### Results for crystals that contain oxygen: minimum optical phonon frequency and mean nearest-neighbour distance

The following table gives 12 crystals that contain oxygen together with their minimum optical phonon frequency and mean nearest-neighbour distance, as obtained from MACE-MPA-0 calculations run in MACE. Unlike the other columns, the mean atomic mass needs no calculation of this kind, since it is fixed by the formula.

```
crystal              min. optical phonon at Γ (cm⁻¹)  mean nearest-neighbour distance (Å)  mean atomic mass (u)
SiN2O7 (P6_3/m)                              -933.47                                 1.42                 16.81
ScNO4 (I4_1/amd)                               36.19                                 1.52                 20.49
NaScMn2O6 (I-42m)                            -258.88                                 2.00                 27.38
MgAl2SnO6 (R32)                              -223.18                                 1.93                 29.30
NbAlO4 (I4_1/a)                               156.57                                 1.84                 30.65
LaY2AlO6 (Pmn2_1)                              46.17                                 2.00                 43.97
Sr3Ga2O6 (I4/mmm)                              80.24                                 2.10                 45.30
BaCaRu2O6 (I-42m)                            -103.03                                 2.13                 47.55
La3Al2RuO9 (Cmmm)                             -83.11                                 2.05                 47.72
NaInO (P4_222)                               -237.04                                 2.22                 51.27
Ba3HfTi2O9 (P4/mmm)                          -276.89                                 2.19                 55.35
KPb2BiO6 (I-42m)                             -183.74                                 2.28                 75.85
```

NbAlO4 stands out with the highest minimum optical phonon frequency in the table (156.57 cm⁻¹), while the lowest minimum optical phonon frequency belongs to SiN2O7 (-933.47 cm⁻¹). If you compare the minimum optical phonon frequency with the mean nearest-neighbour distance crystal by crystal, no clear trend appears.

For newcomers to phonon tables: an imaginary frequency is listed as a negative number. If one appears, the structure cannot be stable in the form that was calculated. These results do not show that every crystal listed can be made. Some of them have so far existed only on paper.